### Computed minimum optical phonon frequency, maximum zone-centre phonon frequency without LO shift and net spin moment per atom of crystals of three elements

The following 6 crystals of three elements were calculated with PBE in Quantum ESPRESSO, and the table reports their minimum optical phonon frequency, maximum zone-centre phonon frequency without LO shift and net spin moment per atom. The mean atomic mass column follows from the formula of each crystal and is included for reference.

| crystal | structure | min. optical phonon at Γ (cm⁻¹) | max. phonon at Γ, no LO shift (cm⁻¹) | mean atomic mass (u) | net moment per atom (μB) |
|---|---|---|---|---|---|
| BaMnO3 | P6_3/mmc | -33 | 641.23 | 48.1 | 0.60 |
| Cr2CdS4 | spinel | 93 | 368.73 | 49.2 | 0.86 |
| TiFe2Mo | P4/mmm | 148 | 284.59 | 63.9 | 0.48 |
| NiCu2Ru | P4/mmm | 152 | 249.67 | 71.7 | 0.44 |
| MnCdSe2 | R3m | 40 | 204.44 | 81.3 | 1.25 |
| MnTlNi2 | Heusler | 135 | 198.30 | 94.2 | 1.08 |

The maximum zone-centre phonon frequencies without LO shift range from 198.30 cm⁻¹ for MnTlNi2 to 641.23 cm⁻¹ for BaMnO3. Ordering the table by maximum zone-centre phonon frequency without LO shift gives precisely the opposite order to that obtained by mean atomic mass.

Negative entries in the phonon frequency table should be read as imaginary frequencies, and they indicate that the structure is not stable in this form.